Listed below are 10 point defects in crystals that contain phosphorus together with their gap between filled and empty levels and maximum atomic spin moment. Each value is the result of a PBEsol0 calculation performed in VASP. Prior to these calculations, all structures were relaxed with PBEsol.

```
crystal      crystal structure                                               defect  gap between filled and empty levels (eV)  max. spin moment of an atom (μB)
BaPS3                   P2_1/c                                               25% Ge                                     1.196                             0.099
Na3AlP2                   Ibam                           Si-doped, cell of 24 atoms                                     1.404                             0.196
Al6InP7                    R3m            P vacancy (site 5 of 7), cell of 41 atoms                                     0.000                             0.085
Al2AsP                      Cm                                             8.33% Sn                                     1.306                             0.236
GaAlP2                    P3m1            P vacancy (site 6 of 6), cell of 35 atoms                                     0.000                             0.122
PH4F                    P6_3mc                            S-doped, cell of 36 atoms                                     1.327                             0.529
Al6AsP5                   P3m1            P vacancy (site 2 of 5), cell of 35 atoms                                     0.000                             0.068
Al3GaAs2P2                  Cm                           Ti-doped, cell of 32 atoms                                     2.362                             0.847
Ga3In2As3P2                 Cm  Ga vacancy (next to 2 As and 2 P), cell of 29 atoms                                     0.556                             0.214
In4SbAs2P                 Pmm2                         Sb vacancy, cell of 31 atoms                                     1.005                             0.044
```

A larger maximum atomic spin moment mostly goes together with a larger gap between filled and empty levels in this table. One departure from the trend concerns the P vacancy in GaAlP2 and the Sb vacancy in In4SbAs2P. With a maximum atomic spin moment of 0.122 μB, the P vacancy in GaAlP2 lies above the Sb vacancy in In4SbAs2P at 0.044 μB, but its gap between filled and empty levels, 0.000 eV, is smaller than that of the Sb vacancy in In4SbAs2P, 1.005 eV. At the two ends of the range in maximum atomic spin moment are the Sb vacancy in In4SbAs2P, with 0.044 μB, and Ti-doped Al3GaAs2P2, with 0.847 μB.